**Crystals that contain rhenium: Young's modulus and elastic constant C44**

This table gives Young's modulus and elastic constant C44 for 7 crystals that contain rhenium. They were computed in the unnamed code at the PBE level.

\begin{tabular}{lrrr}
\hline
crystal & structure & Young's modulus (GPa) & C44 (GPa) \\
\hline
ReMoO6 & P4mm & 235.98 & 61.5 \\
ReWO6 & P4/mmm & 323.80 & 68.0 \\
Sr2MgReO6 & Fm-3m & 189.11 & 78.3 \\
NaReO4 & I4\_1/a & 23.71 & 9.0 \\
HgReO3 & cubic perovskite & 187.77 & 61.7 \\
AgReO4 & I4\_1/a & 13.31 & 4.1 \\
ReO3 & ReO3 type & 326.08 & 69.8 \\
\hline
\end{tabular}

The Young's modulus and the elastic constant C44 tend to rise together: a higher Young's modulus usually goes with a higher elastic constant C44. ReWO6 and Sr2MgReO6 go against this tendency. The Young's modulus of ReWO6 is higher (323.80 GPa against 189.11 GPa), yet its elastic constant C44 is lower: 68.0 GPa against 78.3 GPa. Of all entries, Sr2MgReO6 has the highest elastic constant C44 (78.3 GPa) and AgReO4 the lowest (4.1 GPa).